Entries: 13 crystals that contain silicon. Columns: elastic constant C11, mean nearest-neighbour distance and Young's modulus, as calculated with PET-OMat-S in UPET.

| crystal | structure | C11 (GPa) | mean nearest-neighbour distance (Å) | Young's modulus (GPa) |
|---|---|---|---|---|
| ZnSiSb2 | I-42d | 78.1 | 2.6327 | 76.89 |
| Si3Ge4Pb | P3m1 | 95.9 | 2.4698 | 74.96 |
| Ba2EuSi6 | P-3m1 | 99.8 | 2.6948 | 75.81 |
| NiPtRuSi6 | P3m1 | 188.2 | 2.3946 | 90.45 |
| VCo2Si6 | P-3m1 | 200.1 | 2.3270 | 153.67 |
| CoIr2Si6 | I4/mmm | 220.6 | 2.3988 | 103.04 |
| VNiSi | half-Heusler | 237.8 | 2.3684 | 188.53 |
| Ti4AlSiC2 | P-6m2 | 289.8 | 2.2824 | 270.35 |
| InSiCN | P3m1 | 290.8 | 1.9084 | 260.15 |
| Ni3Mo3SiGe2 | P-6 | 305.4 | 2.4079 | 230.71 |
| Mn2CoSi | F-43m | 314.6 | 2.4375 | 291.94 |
| Ni2Ru2SiGe | P3m1 | 337.1 | 2.4453 | 158.99 |
| VSi3C4 | P3m1 | 403.6 | 1.9018 | 294.13 |

In most cases a higher Young's modulus comes with a smaller mean nearest-neighbour distance. The comparison between Mn2CoSi and VCo2Si6 breaks the pattern. The Young's modulus is 291.94 GPa for Mn2CoSi and 153.67 GPa for VCo2Si6, but the mean nearest-neighbour distance of Mn2CoSi, 2.4375 Å, is larger than the 2.3270 Å found for VCo2Si6. Ba2EuSi6 has the largest mean nearest-neighbour distance (2.6948 Å), VSi3C4 the smallest (1.9018 Å). The Young's modulus of Mn2CoSi is 291.94 GPa, that of VSi3C4 is 294.13 GPa, nearly the same. The mean nearest-neighbour distance is 2.4375 Å for Mn2CoSi but 1.9018 Å for VSi3C4.